Computed net spin moment per atom, density of states near the Fermi level and work function of films that contain iron

The table below lists net spin moment per atom, density of states near the Fermi level and work function for 14 films that contain iron. These are calculated values, obtained with AM05 using SIESTA 5.4.2. Before these calculations, the structures had been relaxed with a different method, PBEsol.

```
crystal         crystal structure                     film  net moment per atom (μB)  DOS within 0.2 eV of the Fermi level (states/eV per atom)  work function (eV)
Al3Fe4(001)                     –  10 Å, Al at the surface                      1.11                                                      0.760               3.438
KFe2As2(101)               I4/mmm                    7.1 Å                      0.63                                                      0.834               3.633
AlIn2Fe4(001)                   –  10 Å, In at the surface                      1.21                                                      0.753               3.691
LaFeGe3(100)                 I4mm                    6.5 Å                      0.31                                                      0.821               3.719
Fe2O3(0001)                  R-3c                    6.6 Å                      0.93                                                      0.801               3.878
Fe3CoNiPd(010)               Amm2                    7.3 Å                      1.83                                                      1.046               4.268
FeNi(110)                  P4/mmm                    5.2 Å                      1.74                                                      1.010               4.297
VAlFeCo(110)                F-43m                    8.0 Å                      0.02                                                      0.817               4.463
MnFeTe2(10-10)              P-3m1                   14.1 Å                      1.26                                                      0.799               4.476
Fe2Co(010)                   Fmmm                    4.0 Å                      2.37                                                      0.857               4.565
Fe5Ni(010)                   Cmmm                    7.8 Å                      2.18                                                      1.073               4.585
FeCo(010)                  P2_1/m                    7.9 Å                      2.21                                                      1.014               4.698
FePt(110)                  P4/mmm                    3.8 Å                      1.78                                                      0.980               4.857
FeCo3(001)                   C2/c                    8.1 Å                      1.83                                                      1.109               4.892
```

FeCo3(001) has the largest work function, at 4.892 eV, while Al3Fe4(001) has the smallest, at 3.438 eV. If you compare work functions and densities of states near the Fermi level, the crystals with the larger work functions mostly also have the higher densities of states near the Fermi level. MnFeTe2(10-10) goes against this. Its work function is larger than that of KFe2As2(101) (4.476 eV against 3.633 eV), yet its density of states near the Fermi level is lower (0.799 states/eV per atom against 0.834 states/eV per atom).